We calculated ionisation energy and minimum direct gap for 14 films that contain lead with HSE06 in VASP, and the results are collected in the table below. We did not relax the structures in this step. That had already been done with PBE.

| crystal | crystal structure | film | ionisation energy (eV) | minimum direct gap (eV) |
|---|---|---|---|---|
| Pb6SeS5(100) | C2/m | 6.4 Å | 4.7 | 0.94 |
| Si2PbC3(100) | Imm2 | 9.8 Å | 5.5 | 1.32 |
| SnPbTe2(11-20) | R-3m | 4.6 Å | 4.9 | 1.47 |
| Pb2TeSe(11-20) | R-3m | 9.0 Å | 5.2 | 1.58 |
| SnPbSeS(11-20) | R3m | 8.5 Å | 4.9 | 1.70 |
| PbSe(110) | rock salt | 8.8 Å | 5.1 | 1.80 |
| Pb5TeS4(010) | C2/m | 8.6 Å | 5.1 | 1.94 |
| Pb2SeS(11-20) | R-3m | 8.6 Å | 5.1 | 1.96 |
| Na6HgPb2O6(110) | – | 7 Å, Pb at the surface | 5.1 | 2.35 |
| Pb3SeS2(11-20) | P-3m1 | 4.3 Å | 5.3 | 2.53 |
| HfAl2PbO6(11-20) | P-3m1 | 7.0 Å | 5.4 | 2.86 |
| MgPbSeS(11-20) | R3m | 4.0 Å | 5.9 | 3.47 |
| Pb2ClOF(110) | Cmme | 8.0 Å | 6.2 | 3.56 |
| PbSb2O6(11-20) | P-31m | 5.4 Å | 8.0 | 3.92 |

The ionisation energy is highest for PbSb2O6(11-20), at 8.0 eV, and lowest for Pb6SeS5(100), at 4.7 eV. In most cases a higher ionisation energy goes along with a larger minimum direct gap. The trend breaks for Si2PbC3(100) and Pb2SeS(11-20). With 5.5 eV against 5.1 eV, the ionisation energy of Si2PbC3(100) is higher, while its minimum direct gap of 1.32 eV is smaller than the 1.96 eV of Pb2SeS(11-20).